### Calculated distance to the site's neighbours and change in volume per atom of lithium-doped crystals

In this table you will find 14 lithium-doped crystals. I computed their distance to the site's neighbours and change in volume per atom with PBE, running VASP.

| crystal | crystal structure | defect | mean distance to neighbours (Å) | change in volume (%) |
|---|---|---|---|---|
| NaNbS2 | P6_3/mmc | Li-doped, cell of 32 atoms | 2.7462 | -1.252 |
| MgZn2 | cubic Laves | Li-doped, cell of 24 atoms | 2.5975 | -0.072 |
| Mg4SiGe | P4/mmm | Li-doped, cell of 24 atoms | 2.7644 | -0.464 |
| Zn4TeSe3 | P-43m | Li-doped, cell of 32 atoms | 2.5570 | -0.309 |
| SnF2 | P4_12_12 | Li-doped, cell of 24 atoms | 2.0204 | -6.766 |
| ZnSe | zinc blende | Li-doped, cell of 32 atoms | 2.4993 | -0.246 |
| Cd3Te2Se | C222 | Li-doped, cell of 24 atoms | 2.7687 | -1.617 |
| Mg2CoO4 | spinel | Li-doped, cell of 28 atoms | 2.1274 | -0.773 |
| Mg3ZnO4 | Cmmm | Li-doped, cell of 32 atoms | 2.1814 | -0.941 |
| MgZn2O3 | Cm | Li-doped, cell of 36 atoms | 2.0112 | -0.805 |
| Zn5HgTeS5 | P3m1 | Li-doped, cell of 36 atoms | 2.4275 | -0.519 |
| Cr2CuS4 | spinel | Li-doped, cell of 28 atoms | 2.3311 | 0.961 |
| Zn5CdO6 | P3m1 | Li-doped, cell of 36 atoms | 2.0331 | -0.845 |
| Al5CuW2 | Cmmm | Li-doped, +1.6% biaxial strain in the (110) plane, cell of 32 atoms | 2.7408 | 0.024 |

I can make out no clear relation between distance to the site's neighbours and change in volume per atom in this table. Of the crystals in the table, Li-doped Cr2CuS4 has the largest change in volume per atom (0.961 %) and Li-doped SnF2 the smallest (-6.766 %). I would single out Li-doped SnF2 and Li-doped MgZn2O3: close in distance to the site's neighbours (2.0204 Å, 2.0112 Å), clearly apart in change in volume per atom (-6.766 %, -0.805 %).